The elastic constant C33, bulk modulus and longitudinal speed of sound of 8 crystals of four elements are tabulated below. I obtained them from calculations with PET-OMAD-S, carried out in UPET.

| crystal | structure | C33 (GPa) | bulk modulus (GPa) | longitudinal speed of sound (km/s) |
|---|---|---|---|---|
| CdSnBiSb | R3m | 49 | 37 | 2.8 |
| La2Cu2SnPb | P-6m2 | 70 | 66 | 3.6 |
| SrMg2InGe | I4mm | 81 | 41 | 4.2 |
| Ga8Bi2SbP5 | R3m | 118 | 61 | 4.2 |
| MgGeTeSe | P4/mmm | 136 | 58 | 4.4 |
| CuAuPdSn2 | P3m1 | 169 | 104 | 3.5 |
| ZrAlWC | P-6m2 | 267 | 161 | 5.8 |
| Sc8AlInN10 | R-3m | 402 | 193 | 8.8 |

Crystals with a higher elastic constant C33 tend to have a higher bulk modulus as well, though not in every case. An example against the trend: MgGeTeSe has a higher elastic constant C33 than La2Cu2SnPb, 136 GPa compared with 70 GPa, and still a lower bulk modulus, 58 GPa compared with 66 GPa. The 3 crystals that contain tin have a mean elastic constant C33 of 96 GPa. For the others the mean is 201 GPa. The elastic constant C33 ranges from 49 GPa for CdSnBiSb to 402 GPa for Sc8AlInN10.